The table contains 18 crystals that contain aluminium together with their Poisson's ratio and mean nearest-neighbour distance, which were calculated with SevenNet-l3i5 in SevenNet. The mean atomic mass was not calculated in the runs. It was worked out from the chemical formula.

| crystal | structure | Poisson's ratio | mean nearest-neighbour distance (Å) | mean atomic mass (u) |
|---|---|---|---|---|
| V6AlAs | Pm-3 | 0.37 | 2.4591 | 50.9 |
| SrAl2 | cubic Laves | 0.31 | 3.0978 | 47.2 |
| Al3GaSb2P2 | P-4m2 | 0.29 | 2.4942 | 57.0 |
| AlGaPN | P3m1 | 0.35 | 2.0425 | 35.4 |
| Lu2ScAlO6 | R-3 | 0.26 | 1.9991 | 51.8 |
| Al5InSb2As4 | Pmm2 | 0.31 | 2.5562 | 66.1 |
| Al2Ga2InSb5 | C2 | 0.30 | 2.7065 | 91.7 |
| CsAlSiO4 | P1 | 0.25 | 1.8476 | 36.0 |
| Al3Ga3As5P | Cm | 0.29 | 2.4477 | 58.0 |
| Sr4Al3GaGe4 | P-6m2 | 0.27 | 2.8114 | 66.0 |
| AlGaIn4As5P | Cm | 0.29 | 2.5587 | 80.1 |
| AlIn4SbAs4 | Cm | 0.32 | 2.6195 | 90.8 |
| Ta2Al3Pt | P6_3/mmc | 0.37 | 2.6206 | 106.3 |
| AlGaIn2S6 | P-6m2 | 0.35 | 2.4632 | 51.9 |
| Al2Cl3F3 | Fmmm | 0.24 | 2.0170 | 27.2 |
| TiNbAl4 | Amm2 | 0.35 | 2.7384 | 41.5 |
| AlGaIn2Te3Se | Immm | 0.29 | 2.8684 | 98.5 |
| Al3In2CuO8 | Cm | 0.34 | 1.9014 | 35.9 |

Across the table, the mean nearest-neighbour distance did not follow the Poisson's ratio in any clear way.